### Table of band gap, density and volume per atom: crystals that contain calcium

GPAW 26.7.0 calculations with r2SCAN gave the band gap, density and volume per atom of the 10 crystals that contain calcium set out in the table.

```
crystal        structure  band gap (eV)  density (g/cm³)  volume per atom (Å³)
CaInAu2          Heusler           0.00            10.68                21.342
SrCaNi8Sn4          I422           0.00             7.66                16.610
BaCaPd4Sb4        I4/mmm           0.00             7.38                24.543
CaPd2P2           I4/mmm           0.00             6.23                16.785
Ca3WO6               R-3           3.78             4.77                13.933
CaZn2O3            I-4m2           1.89             4.51                13.423
CaCuP           P6_3/mmc           0.00             4.04                18.457
Ca2GaCuSe4         I-42m           1.14             3.91                28.121
Ca6SiSnO2         P4/mmm           0.18             3.21                21.671
CaHF        half-Heusler           5.15             2.50                13.280
```

There is a general tendency in the table for a larger band gap to go with a lower density, although it does not hold for every pair. It does not hold for Ca3WO6 against Ca6SiSnO2: band gap 3.78 eV against 0.18 eV, but density 4.77 g/cm³ against 3.21 g/cm³, so the density of Ca3WO6 is higher.